Ionisation energy and surface energy across films that contain oxygen

This table holds calculated values of ionisation energy and surface energy for 13 films that contain oxygen. The calculations used PBE and were run in Quantum ESPRESSO 7.5.

```
crystal           crystal structure    film  ionisation energy (eV)  surface energy (J/m²)
AlHO2(110)                     Pnma   6.9 Å                     5.9                   2.02
ZnSiO3(100)                    C2/m  17.8 Å                     6.3                   1.57
Li2TaSbO6(11-20)                R-3  10.4 Å                     7.1                   1.21
LuYO3(11-20)                  P-3m1   3.6 Å                     4.7                   1.20
ScGaIn2O6(11-20)              P-6m2   5.1 Å                     5.7                   1.13
ZrHf3O8(010)                   Immm  10.3 Å                     6.9                   1.10
Y2ZrCdO6(001)                P2_1/c   5.8 Å                     5.9                   1.00
Li3Zn2SbO6(010)                C2/m  13.7 Å                     5.6                   0.87
ZrO2(100)                  I4_1/amd   8.1 Å                     6.7                   0.83
In2Ge2O7(110)                  C2/m   5.3 Å                     7.4                   0.81
CoSbO4(100)                   I-4m2   3.9 Å                     6.1                   0.71
Ag2O(111)                     Pn-3m   5.6 Å                     5.4                   0.49
Tl2CO(11-20)                   P3m1   3.8 Å                     5.2                   0.44
```

No crystal in the table exceeds the surface energy of AlHO2(110), and none falls below that of Tl2CO(11-20). Knowing the surface energy of a crystal here says little about its ionisation energy.